# Films that contain sulfur: band gap, electron affinity and ionisation energy

This table covers 6 films that contain sulfur. It shows band gap, electron affinity and ionisation energy. These were computed with PBEsol+D3(BJ), using VASP. Before these calculations, the structures had been relaxed with PBEsol.

| crystal | crystal structure | film | band gap (eV) | electron affinity (eV) | ionisation energy (eV) |
|---|---|---|---|---|---|
| GeS2(110) | I-42d | 9.8 Å | 2.0 | 4.6 | 6.6 |
| ZnS(11-20) | R3m | 7.6 Å | 2.6 | 3.5 | 6.2 |
| Zn2TeS(11-20) | P3m1 | 6.1 Å | 2.1 | 3.5 | 5.6 |
| AgBi2S3Cl(010) | P2_1/m | 9.9 Å | 1.1 | 4.1 | 5.2 |
| AgBiS2(11-20) | R-3m | 6.2 Å | 0.7 | 4.5 | 5.2 |
| BaSeS3(001) | P2_1/m | 13.6 Å | 1.0 | 3.9 | 4.9 |

The band gap ranges from 0.7 eV for AgBiS2(11-20) to 2.6 eV for ZnS(11-20). As a rule, a larger band gap comes with a higher ionisation energy. The rule is not strict. ZnS(11-20) and GeS2(110) are one exception. The band gap of ZnS(11-20) is larger (2.6 eV against 2.0 eV). But its ionisation energy is lower (6.2 eV against 6.6 eV).